The table lists the Young's modulus, Debye temperature, Poisson's ratio and mean nearest-neighbour distance of 6 crystals of the NiAs type that contain nitrogen, calculated with PBEsol in the unnamed plane-wave code.

```
crystal,Young's modulus (GPa),elastic Debye temperature (K),Poisson's ratio,mean nearest-neighbour distance (Å)
AlN,452.12,1103.6,0.2007,2.0383
NbN,528.04,755.3,0.2428,2.1940
ZrN,400.14,669.3,0.2522,2.2771
TaN,572.56,583.2,0.2379,2.1961
HfN,440.69,522.8,0.2373,2.2532
PaN,173.11,294.0,0.3594,2.4626
```

AlN marks the lower end of the mean nearest-neighbour distance values with 2.0383 Å, and PaN the upper end with 2.4626 Å. A higher Debye temperature tends to go with a smaller mean nearest-neighbour distance in this table. Counter to this tendency, the mean nearest-neighbour distance of ZrN (2.2771 Å) is larger than that of TaN (2.1961 Å), even though the Debye temperature of ZrN is higher (669.3 K vs 583.2 K).